### A table of point defects in crystals that contain molybdenum with their density of states near the Fermi level, distance to the site's neighbours and change in volume per atom

The table below lists the density of states near the Fermi level, distance to the site's neighbours and change in volume per atom of 14 point defects in crystals that contain molybdenum, all calculated with PBEsol in GPAW 26.7.0.

| crystal | crystal structure | defect | DOS within 0.4 eV of the Fermi level (states/eV per atom) | mean distance to neighbours (Å) | change in volume (%) |
|---|---|---|---|---|---|
| NiMoSi | half-Heusler | 25% Ga | 1.065 | 2.47 | 1.043 |
| NbMo2 | CdI2 type | Hf-doped, cell of 27 atoms | 0.917 | 2.92 | 0.645 |
| Ti4V3MoN4 | Pmm2 | 25% S | 0.816 | 2.18 | 10.616 |
| Nb2W2Mo | Cm | 25% Zr | 0.685 | 2.82 | 1.861 |
| W7Mo | P-4m2 | 14.3% Zr | 0.619 | 2.96 | 3.130 |
| ZrMo2 | cubic Laves | W-doped, cell of 24 atoms | 0.613 | 2.67 | 0.136 |
| MoSiC2 | P-4m2 | Sb-doped, cell of 32 atoms | 0.589 | 2.16 | 1.035 |
| TiMo7 | Cmmm | 7.14% Nb | 0.585 | 2.73 | 0.879 |
| WMo2 | CdI2 type | 25% Nb, +1.2% biaxial strain in the (0001) plane | 0.565 | 2.75 | 0.494 |
| NbW2Mo | P2/m | 25% Hf, +1% biaxial strain in the (001) plane | 0.488 | 2.79 | 0.458 |
| Mo3Si | Pm-3n | Ga-doped, cell of 32 atoms | 0.483 | 2.74 | 0.405 |
| MoN | P6_3mc | 4.17% Se | 0.421 | 2.37 | 2.806 |
| Hf2Nb2Mo2C5 | Cm | 25% W | 0.348 | 2.16 | -0.058 |
| W3MoSi4Ge4 | I4mm | 25% In | 0.269 | 2.77 | 5.005 |

The distance to the site's neighbours and the density of states near the Fermi level do not seem to follow each other here in any clear way.